For 12 crystals that contain oxygen, the table gives the density and band gap. These are calculated values, obtained with HSE06 in VASP. The mean atomic mass column is derived from the formula and is not a computed property.

```
crystal    structure  density (g/cm³)  mean atomic mass (u)  band gap (eV)
Pb2Bi2O7       Fd-3m            9.795                  85.9          3.056
HfZnO3           R-3            8.394                  58.4          5.734
La2AlInO6        R-3            6.912                  51.6          5.925
LaYGa2O6         R32            6.753                  46.3          5.666
AlHgNO          Pmma            6.716                  64.4          3.237
Sr2ZrHfO6       I4/m            6.551                  54.1          5.417
CdSiO3           R-3            6.036                  37.7          4.153
ZrHfTi2O8       Cmmm            5.976                  41.1          3.747
VAgO3            R-3            5.676                  41.4          2.857
ZrO2            Pbcn            5.498                  41.1          5.988
SrZrO3        I4/mcm            5.432                  45.4          5.236
GaAsO3           R3m            5.095                  38.5          4.319
```

The density spans a range from 5.095 g/cm³ for GaAsO3 up to 9.795 g/cm³ for Pb2Bi2O7, which mark the lowest and highest values in the set. There is a general tendency for a higher density to go with a higher mean atomic mass. Do not expect it to hold for every pair.

CdSiO3 runs against this trend. Its density is higher than that of SrZrO3 (6.036 g/cm³ against 5.432 g/cm³), yet its mean atomic mass is lower (37.7 u against 45.4 u). For SrZrO3 against CdSiO3, the heavier atoms are outweighed by the larger volume per atom: 13.9 Å³ for SrZrO3 and 10.4 Å³ for CdSiO3. Since density is mean atomic mass divided by volume per atom, SrZrO3 is the less dense crystal.